## Table of computed minimum direct gaps for crystals that contain tin

For 10 crystals that contain tin, the minimum direct gaps given here were obtained from calculations with G0W0@LDA, performed in ABINIT. Structural relaxation preceded these calculations and was performed with r2SCAN. The mean atomic mass given in the table is not a result of the calculations. It follows directly from the chemical formula.

```
crystal	mean atomic mass (u)	minimum direct gap (eV)
SrSnO3 (cubic perovskite)	50.9	4.0
CsSnI2Br (P4/mmm)	117.1	0.9
CaSnO3 (cubic perovskite)	41.4	4.6
CsSnBr3 (cubic perovskite)	98.3	1.2
SnSeS (Cc)	76.6	2.4
SnPbO3 (P4mm)	74.8	3.8
SiSn (zinc blende)	73.4	1.1
SnC (zinc blende)	65.4	1.4
HfSnO4 (P4/mmm)	60.2	2.2
SnO2 (rutile)	50.2	2.7
```

The values of the minimum direct gap span the interval between 0.9 eV, found for CsSnI2Br, and 4.6 eV, found for CaSnO3. In general, the mean atomic mass tends to be lower where the minimum direct gap is larger. A counterexample is provided by SnPbO3 and HfSnO4. With a minimum direct gap of 3.8 eV, SnPbO3 exceeds the 2.2 eV of HfSnO4 in this respect, yet its mean atomic mass is higher: 74.8 u, as opposed to 60.2 u for HfSnO4. The 5 crystals that contain oxygen have a mean minimum direct gap of 3.5 eV, while the remaining crystals have a mean of 1.4 eV.